### Calculated mean nearest-neighbour distance and surface energy of films that contain cerium

The mean nearest-neighbour distance and surface energy shown here for 7 films that contain cerium come from SevenNet-0 calculations run in SevenNet 0.13.0.

| crystal | crystal structure | film | mean nearest-neighbour distance (Å) | surface energy (J/m²) |
|---|---|---|---|---|
| CeO2(111) | fluorite | 6.3 Å | 2.31 | 0.65 |
| SrCeO3(11-20) | P3m1 | 3.8 Å | 2.17 | 0.67 |
| Ce2BiO2(101) | I4/mmm | 7.6 Å | 2.47 | 0.78 |
| CeNi2Ge2(100) | I4/mmm | 8.2 Å | 2.45 | 0.98 |
| CeS(110) | rock salt | 10.1 Å | 2.81 | 1.03 |
| CeNiAs(11-20) | P6_3/mmc | 8.1 Å | 2.52 | 1.09 |
| CeB6(111) | Pm-3m | 9.5 Å | 1.79 | 1.47 |

The highest surface energy in the table belongs to CeB6(111), at 1.47 J/m², and the lowest surface energy belongs to CeO2(111), at 0.65 J/m². The surface energy doesn't follow the mean nearest-neighbour distance in any obvious pattern across this table. The 3 crystals that contain oxygen have a mean surface energy of 0.70 J/m², the others one of 1.14 J/m².